### Films with (001) faces that contain nitrogen and their density of states near the Fermi level and surface energy

Calculated values of density of states near the Fermi level and surface energy are reported here for 6 films with (001) faces that contain nitrogen. They were obtained with CP2K at the rev-vdW-DF2 level.

| crystal | crystal structure | film | DOS within 0.2 eV of the Fermi level (states/eV per atom) | surface energy (J/m²) |
|---|---|---|---|---|
| HfTiN2(001) | Pmmn | 12.5 Å | 0.524 | 3.233 |
| ZrN(001) | rock salt | 4.6 Å | 0.506 | 1.757 |
| ZrTi2N3(001) | Immm | 9.3 Å | 0.371 | 3.134 |
| Zr2N(001) | rutile | 6.6 Å | 0.965 | 2.411 |
| ZrHfN2(001) | I4_1/amd | 6.8 Å | 0.403 | 1.877 |
| Zr2HfN3(001) | I4/mmm | 6.9 Å | 0.372 | 1.869 |

Within this set, the density of states near the Fermi level shows no systematic dependence on the surface energy. The values of density of states near the Fermi level span the interval between 0.371 states/eV per atom, for ZrTi2N3(001), and 0.965 states/eV per atom, for Zr2N(001).